## Crystals that contain germanium, with calculated volume per atom and formation energy

Calculations with PBEsol in VASP gave the volume per atom and formation energy of the 9 crystals that contain germanium listed here.

```
crystal	volume per atom (Å³)	formation energy (eV/atom)
GeTe (zinc blende)	36.41	0.251
GeSnTe2 (Cm)	28.54	-0.185
GePb4C3 (P-4m2)	21.46	1.253
Ta3Si3Ge5C (P3m1)	19.58	0.401
Si12Ge3C (Pm)	19.09	0.113
LiAuGe (P6_3/mmc)	16.25	-0.397
NiPd2IrGe2 (P-4m2)	14.29	-0.422
CoCuGe2 (Pnnm)	13.97	-0.102
NiIrSiGe (Pm)	13.66	-0.515
```

The crystals with the larger volume per atom generally also had the higher formation energy. Compared with GePb4C3, GeTe had a larger volume per atom, 36.41 Å³ against 21.46 Å³, but a lower formation energy, 0.251 eV/atom against 1.253 eV/atom, contrary to the tendency. The volume per atom ranged from 13.66 Å³ for NiIrSiGe to 36.41 Å³ for GeTe.